**The effective hole mass, minimum direct gap and formation energy of crystals that contain tellurium**

For 11 crystals that contain tellurium we have calculated the effective hole mass, minimum direct gap and formation energy with PBEsol, using VASP 6.6.1, and the results are collected in the following table. The mean atomic mass needs no calculation of this kind, since the formula determines it.

| crystal | hole mass (mₑ) | mean atomic mass (u) | minimum direct gap (eV) | formation energy (eV/atom) |
|---|---|---|---|---|
| ZnCdSnTe3 (P3m1) | 0.39 | 113.22 | 1.06 | -0.2040 |
| Ga4Te2SeS (Cm) | 0.24 | 80.64 | 0.75 | -0.3072 |
| Zn4PbTe5 (R3m) | 0.33 | 110.67 | 1.17 | -0.3147 |
| CaCu2SiTe4 (I-42m) | 0.48 | 88.21 | 1.22 | -0.3511 |
| Pb5Te4Se (I4/mmm) | 0.11 | 162.54 | 0.39 | -0.3941 |
| Mg2Zn3BeTe6 (P3m1) | 0.28 | 84.95 | 1.49 | -0.4904 |
| Zn6Te2Se3S (P3m1) | 0.24 | 76.37 | 0.37 | -0.5581 |
| SrAg2Te2 (P-3m1) | 0.18 | 111.71 | 0.81 | -0.7054 |
| CaZnTe2 (R-3m) | 0.33 | 90.16 | 1.06 | -0.8105 |
| Mg6TeSeS4 (P3m1) | 0.45 | 40.05 | 1.11 | -1.2496 |
| Ba5TeSe4 (I4/m) | 0.45 | 113.01 | 1.82 | -2.0029 |

A larger minimum direct gap mostly goes together with a larger effective hole mass in this table, although some crystals depart from this. Compare Mg2Zn3BeTe6 with ZnCdSnTe3. The minimum direct gap is 1.49 eV for Mg2Zn3BeTe6 and 1.06 eV for ZnCdSnTe3, so that of Mg2Zn3BeTe6 is larger. Even so, the effective hole mass of Mg2Zn3BeTe6, 0.28 mₑ, is smaller than that of ZnCdSnTe3, 0.39 mₑ. The effective hole mass spans a range from 0.11 mₑ for Pb5Te4Se up to 0.48 mₑ for CaCu2SiTe4.